This table contains calculated values of volume per atom, bulk modulus, density of states near the Fermi level and Fermi velocity for 15 crystals that contain platinum. The calculations used r2SCAN and were carried out in VASP 6.6.1.

```
crystal                volume per atom (Å³)  bulk modulus (GPa)  DOS within 0.2 eV of the Fermi level (states/eV per atom)  mean Fermi velocity (×10⁵ m/s)
Ga2Pt (antifluorite)                   17.4                 136                                                      0.356                           11.31
PtIrSi (half-Heusler)                  15.0                 260                                                      0.279                           11.15
PtS (rock salt)                        15.8                 168                                                      0.453                           11.12
Al2Pt (antifluorite)                   17.1                 143                                                      0.374                           10.39
AlPt (R-3m)                            14.8                 192                                                      0.254                           10.26
MnPt (P4/mmm)                          15.0                 184                                                      0.231                            9.90
PdPtSi (half-Heusler)                  15.4                 203                                                      0.444                            6.73
PtAs (NiAs type)                       17.8                 158                                                      0.479                            6.64
MnPt (R-3m)                            15.1                 168                                                      0.680                            5.16
TaAlCuPt (F-43m)                       15.0                 204                                                      0.450                            4.80
NbAlCuPt (F-43m)                       15.0                 193                                                      0.547                            4.21
ScPt3 (Cu3Au type)                     15.8                 219                                                      0.667                            4.02
Pt3Ru (Cu3Au type)                     14.9                 288                                                      1.460                            3.45
Ni3Pt (Cu3Au type)                     11.9                 227                                                      1.249                            2.93
ThPt3 (Cu3Au type)                     18.8                 190                                                      0.521                            2.17
```

Bulk modulus ranges from 136 GPa for Ga2Pt to 288 GPa for Pt3Ru. Volume per atom and bulk modulus tend to move in opposite directions in this table. ScPt3 and MnPt (P4/mmm) deviate from this tendency. ScPt3 has the larger volume per atom of the two (15.8 Å³ against 15.0 Å³), yet its bulk modulus is higher than that of MnPt (P4/mmm) (219 GPa against 184 GPa). AlPt and Pt3Ru have nearly the same volume per atom (14.8 Å³ and 14.9 Å³) but clearly different bulk moduli (192 GPa and 288 GPa).